The table summarizes the defect formation energy and density of states near the Fermi level computed for 9 point defects in crystals that contain nitrogen, using the r2SCAN method as implemented in the unnamed code.

| crystal | crystal structure | defect | defect formation energy (eV) | DOS within 0.4 eV of the Fermi level (states/eV per atom) |
|---|---|---|---|---|
| Al5GaAs3N3 | P3m1 | Al-on-As antisite (next to 1 Al and 3 Ga), cell of 48 atoms | 1.81 | 0.069 |
| Hf4BN3 | Pm-3m | Hf vacancy (next to 6 N), cell of 31 atoms | 2.37 | 0.203 |
| Hf4TiC2N3 | R3m | Ti-on-Hf antisite (site 3 of 4), cell of 30 atoms | 0.25 | 0.235 |
| Zr3HfN4 | Imm2 | Zr vacancy (site 1 of 2), cell of 31 atoms | 4.20 | 0.264 |
| Ti6CN5 | C2/m | Ti vacancy (next to 2 C and 4 N), cell of 23 atoms | 4.63 | 0.315 |
| TiTaCN | R3m | C interstitial, cell of 29 atoms | 5.23 | 0.327 |
| VWN2 | Imm2 | N vacancy, cell of 31 atoms | 2.25 | 0.409 |
| Ti6NO2 | P-31m | B interstitial, cell of 28 atoms | -0.45 | 0.514 |
| Nb2CN | Pmm2 | C-on-N antisite, cell of 32 atoms | 2.26 | 0.532 |

A clear connection between defect formation energy and density of states near the Fermi level cannot be established from these data. The upper end of the defect formation energy range is occupied by the C interstitial in TiTaCN (5.23 eV) and the lower end by the B interstitial in Ti6NO2 (-0.45 eV).

Neutral defects are considered, with energies referenced to the pure elements as the source and sink of atoms.